**Results: elastic constant C12 and volume per atom of crystals that contain tellurium**

Listed below are 13 crystals that contain tellurium and their elastic constant C12 and volume per atom, each computed in UPET with PET-OMat-S. Whether each of these crystals can be synthesised is not established by such calculations. Some are known only as hypothetical structures.

```
crystal	C12 (GPa)	volume per atom (Å³)
ThInTe (P4/nmm)	68.67	30.067
ZnCo2Te4 (spinel)	46.98	23.675
Zn3Cd2TeS4 (R3m)	39.82	24.154
Zn8Te3Se4S (P3m1)	37.75	25.390
GeBi2Te2Se2 (R-3m)	36.99	28.840
Mn3ZnTe4 (P-43m)	34.97	31.647
AlTe (rock salt)	31.90	25.133
Cd2PbTe3 (P3m1)	26.06	40.133
BeCd2Te3 (P3m1)	25.92	31.608
Ga2CoTe4 (P-42m)	25.91	30.705
Cd6HgTe7 (R3m)	25.46	36.466
LuTlTe2 (R-3m)	16.25	34.256
HgTe (P3_221)	2.37	33.802
```

The elastic constants C12 range from 2.37 GPa for HgTe to 68.67 GPa for ThInTe. An inverse relation between volume per atom and elastic constant C12 is observed: a larger volume per atom mostly goes with a lower elastic constant C12. This does not hold for ThInTe compared with AlTe. With a larger volume per atom, 30.067 Å³ versus 25.133 Å³, ThInTe nonetheless has a higher elastic constant C12, 68.67 GPa versus 31.90 GPa.